I ran PBE calculations in GPAW 26.7.0 for 7 crystals that contain tungsten, and the table gives the resulting density of states near the Fermi level and formation energy.

```
crystal,DOS within 0.2 eV of the Fermi level (states/eV per atom),formation energy (eV/atom)
TaWSi2Ge2 (P4/mmm),0.26,-0.209
Ta2W3CN4 (P3m1),0.42,-0.487
VWCN (R3m),0.46,-0.324
HfTiWN3 (P3m1),0.48,-1.050
NbWMoC3 (Amm2),0.49,-0.198
TiW2 (Cmmm),0.98,-0.032
Ru2W (cubic Laves),1.32,0.345
```

There was a general tendency for a higher formation energy to go with a higher density of states near the Fermi level. One exception was TaWSi2Ge2: its formation energy was higher than that of HfTiWN3 (-0.209 eV/atom against -1.050 eV/atom), yet its density of states near the Fermi level was lower (0.26 states/eV per atom against 0.48 states/eV per atom). Taking only the 3 crystals that contain nitrogen, I got a mean formation energy of -0.620 eV/atom. The others gave a mean of -0.024 eV/atom. The lowest formation energy belonged to HfTiWN3 (-1.050 eV/atom) and the highest formation energy to Ru2W (0.345 eV/atom).